Change in volume per atom and distance to the site's neighbours of phosphorus-doped crystals that contain selenium

Each of the 10 phosphorus-doped crystals that contain selenium in this table has its change in volume per atom and distance to the site's neighbours given, calculated with PBE+D3(BJ) in GPAW 26.7.0.

```
crystal,crystal structure,defect,change in volume (%),mean distance to neighbours (Å)
Sn4Se7S,Pm,"P-doped, cell of 24 atoms",-3.355,2.62
SnSeS,Cm,"P-doped, cell of 24 atoms",-3.466,2.60
ZrHf2Se6,P-3m1,"P-doped, cell of 36 atoms",-1.545,2.55
ZrHf3Se3S5,Pm,"P-doped, cell of 24 atoms",-1.261,2.54
HfSe2,CdI2 type,"P-doped, −1.5% biaxial strain in the (0001) plane, cell of 27 atoms",-0.567,2.53
TiSnSe4,P2/m,"P-doped, cell of 24 atoms",-0.387,2.52
NbW2MoSe8,Pmm2,"P-doped, cell of 24 atoms",-1.146,2.42
As2Se3,C2/m,"P-doped, cell of 30 atoms",-0.903,2.42
Mo2Se3S,P3m1,"P-doped, cell of 24 atoms",-0.944,2.42
WSeS,P-3m1,"P-doped, cell of 24 atoms",-0.610,2.42
```

Crystals with a larger change in volume per atom mostly have a smaller distance to the site's neighbours. P-doped HfSe2 and P-doped NbW2MoSe8 go against this. P-doped HfSe2 has the larger change in volume per atom, -0.567 % to -1.146 %, while its distance to the site's neighbours of 2.53 Å is larger than the 2.42 Å of P-doped NbW2MoSe8. The same thing happens with P-doped TiSnSe4 and P-doped As2Se3. The change in volume per atom of P-doped TiSnSe4 is larger (-0.387 % against -0.903 %), but its distance to the site's neighbours, 2.52 Å, is larger than that of P-doped As2Se3, which is 2.42 Å. The 3 crystals that contain tin have a mean distance to the site's neighbours of 2.58 Å. The others average 2.47 Å.